Values of bulk modulus and formation energy calculated for crystals that contain molybdenum

We calculated the bulk modulus and formation energy of 6 crystals that contain molybdenum with rVV10 in VASP and list the results below.

| crystal | bulk modulus (GPa) | formation energy (eV/atom) |
|---|---|---|
| MoS2 (P6_3/mmc) | 58.59 | -0.964 |
| WMoSe4 (P-6m2) | 50.76 | -0.517 |
| MoSe2 (P6_3/mmc) | 50.10 | -0.585 |
| MoSe2 (CdI2 type) | 47.51 | -0.365 |
| MoTeSe (P6_3mc) | 45.97 | -0.357 |
| WMoTe4 (Pmma) | 41.49 | -0.069 |

At the top of the formation energy scale stands WMoTe4 with -0.069 eV/atom, at the bottom MoS2 with -0.964 eV/atom. Crystals with a higher bulk modulus tend to have a lower formation energy. Compared with MoSe2 (P6_3/mmc), WMoSe4 has a higher bulk modulus (50.76 GPa against 50.10 GPa) but a higher formation energy (-0.517 eV/atom against -0.585 eV/atom), contrary to the trend.